## Volume per atom, minimum direct gap and formation energy for a set of crystals that contain cadmium

This table summarises the volume per atom, minimum direct gap and formation energy of 9 crystals that contain cadmium. The values are not measured but were calculated with RPBE in SIESTA. It should be kept in mind that the mean atomic mass is determined by the formula, not by the calculations.

| crystal | volume per atom (Å³) | minimum direct gap (eV) | formation energy (eV/atom) | mean atomic mass (u) |
|---|---|---|---|---|
| ZnAl4CdO8 (F-43m) | 10.59 | 3.1 | -2.3730 | 29.6 |
| Sc4ZnCdO8 (F-43m) | 13.16 | 3.0 | -2.8191 | 34.7 |
| VAlCd4O8 (P2/m) | 12.38 | 0.5 | -1.5396 | 46.8 |
| MgCdSeS (P3m1) | 27.85 | 1.5 | -0.9842 | 61.9 |
| ZnBe2Cd3Se5S (P3m1) | 24.77 | 0.8 | -0.5493 | 70.6 |
| Mg2ZnCd3Se5S (P3m1) | 28.63 | 1.1 | -0.8395 | 73.2 |
| ZnCd3Se2S2 (P3m1) | 27.11 | 0.9 | -0.6843 | 78.1 |
| Cd2HgS3 (P6_3mc) | 26.82 | 0.7 | -0.6390 | 86.9 |
| Cd6HgTe7 (R3m) | 38.11 | 0.4 | -0.4402 | 126.3 |

At the extremes of the table are Cd6HgTe7, whose formation energy of -0.4402 eV/atom is the highest formation energy listed, and Sc4ZnCdO8, whose formation energy of -2.8191 eV/atom is the lowest formation energy. As a rule, though with some exceptions, the crystals with a higher formation energy are also those with a higher mean atomic mass. ZnBe2Cd3Se5S departs from this tendency. Its formation energy is higher than that of ZnCd3Se2S2 (-0.5493 eV/atom against -0.6843 eV/atom), yet its mean atomic mass is lower (70.6 u against 78.1 u). The 3 crystals that contain oxygen have a mean formation energy of -2.2439 eV/atom, compared with -0.6894 eV/atom for the remainder.